Results for point defects in crystals that contain hafnium: change in volume per atom and distance to the site's neighbours

For 13 point defects in crystals that contain hafnium, the change in volume per atom and distance to the site's neighbours were calculated with PET-MAD-S 1.6 in UPET 0.3.1. The values are collected in the following table.

```
crystal,crystal structure,defect,change in volume (%),mean distance to neighbours (Å)
ZrHf,WC type,"Ta-doped, cell of 36 atoms",-0.71,3.15
ZrHf2Al,Pmm2,"Sc-doped, cell of 32 atoms",0.16,3.12
HfAl3,I4/mmm,"In-doped, cell of 36 atoms",1.14,2.95
HfB2,P6/mmm,"W-doped, cell of 24 atoms",-1.48,2.47
Hf2SnC,P6_3/mmc,25% Y,5.88,2.47
ZrHf3N4,Imm2,6.67% Bi,2.22,2.44
HfNbCN,R3m,"O-doped, cell of 28 atoms",0.43,2.37
Zr2Hf3C5,R-3m,20% N,-1.72,2.35
HfWCN,P3m1,"F-doped, cell of 36 atoms",0.51,2.35
ZrHf3Mo2N6,R3,"Na-doped, cell of 48 atoms",-0.42,2.34
ZrHfTi4N6,C2/m,16.7% C,1.35,2.19
HfTi3N4,R-3m,"W-doped, cell of 32 atoms",0.03,2.17
HfMoCN,P-6,"Ru-doped, cell of 36 atoms",-0.21,2.16
```

The change in volume per atom and the distance to the site's neighbours show no clear relation in this table.